Table of shear modulus and bulk modulus for crystals of four elements

Using MACE at the MACE-MPA-0 level, we calculated the shear modulus and bulk modulus of 15 crystals of four elements. The results are tabulated below. The mean atomic mass column is taken from the formula rather than from the calculations.

```json
[
  {"crystal": "KLi2AuO2", "structure": "P1", "mean atomic mass (u)": 46.99, "shear modulus (GPa)": 12.34, "bulk modulus (GPa)": 28.69},
  {"crystal": "MgZn3Hg2Se6", "structure": "P1", "mean atomic mass (u)": 91.29, "shear modulus (GPa)": 18.41, "bulk modulus (GPa)": 47.71},
  {"crystal": "Y2SiGeO7", "structure": "Cm", "mean atomic mass (u)": 35.50, "shear modulus (GPa)": 50.30, "bulk modulus (GPa)": 126.90},
  {"crystal": "Y4ScInN6", "structure": "P-6m2", "mean atomic mass (u)": 49.95, "shear modulus (GPa)": 53.16, "bulk modulus (GPa)": 114.58},
  {"crystal": "HfNbPb2O6", "structure": "P4/mmm", "mean atomic mass (u)": 78.18, "shear modulus (GPa)": 55.66, "bulk modulus (GPa)": 165.01},
  {"crystal": "Al4CoNiPt2", "structure": "Pm", "mean atomic mass (u)": 76.96, "shear modulus (GPa)": 65.71, "bulk modulus (GPa)": 166.44},
  {"crystal": "ZrHfTa2O8", "structure": "Pmmm", "mean atomic mass (u)": 63.30, "shear modulus (GPa)": 70.16, "bulk modulus (GPa)": 219.88},
  {"crystal": "LiTa2AgO6", "structure": "R-3", "mean atomic mass (u)": 57.27, "shear modulus (GPa)": 81.75, "bulk modulus (GPa)": 146.10},
  {"crystal": "Mn3Ga2Co6Si", "structure": "I4/mmm", "mean atomic mass (u)": 57.16, "shear modulus (GPa)": 95.70, "bulk modulus (GPa)": 179.88},
  {"crystal": "CaTiAl2O6", "structure": "P4/mmm", "mean atomic mass (u)": 23.79, "shear modulus (GPa)": 114.83, "bulk modulus (GPa)": 187.32},
  {"crystal": "SiGeSn2O8", "structure": "Cmm2", "mean atomic mass (u)": 38.84, "shear modulus (GPa)": 115.81, "bulk modulus (GPa)": 199.60},
  {"crystal": "TiNbSi2Ge2", "structure": "F222", "mean atomic mass (u)": 57.03, "shear modulus (GPa)": 116.76, "bulk modulus (GPa)": 171.93},
  {"crystal": "ZrTi3NbN5", "structure": "I4mm", "mean atomic mass (u)": 39.78, "shear modulus (GPa)": 122.75, "bulk modulus (GPa)": 258.36},
  {"crystal": "TaNbMo2P4", "structure": "Amm2", "mean atomic mass (u)": 73.71, "shear modulus (GPa)": 128.51, "bulk modulus (GPa)": 219.78},
  {"crystal": "TiSi2SnO8", "structure": "Cmmm", "mean atomic mass (u)": 29.23, "shear modulus (GPa)": 139.84, "bulk modulus (GPa)": 232.75}
]
```

As a rule, though not in every case, the shear modulus is higher where the bulk modulus is higher. For ZrHfTa2O8 and TiNbSi2Ge2 the pattern is reversed: ZrHfTa2O8 has the higher bulk modulus (219.88 GPa vs 171.93 GPa) but the lower shear modulus (70.16 GPa vs 116.76 GPa). A near-identical bulk modulus, 219.88 GPa for ZrHfTa2O8 and 219.78 GPa for TaNbMo2P4, does not bring a similar shear modulus. The values are 70.16 GPa and 128.51 GPa.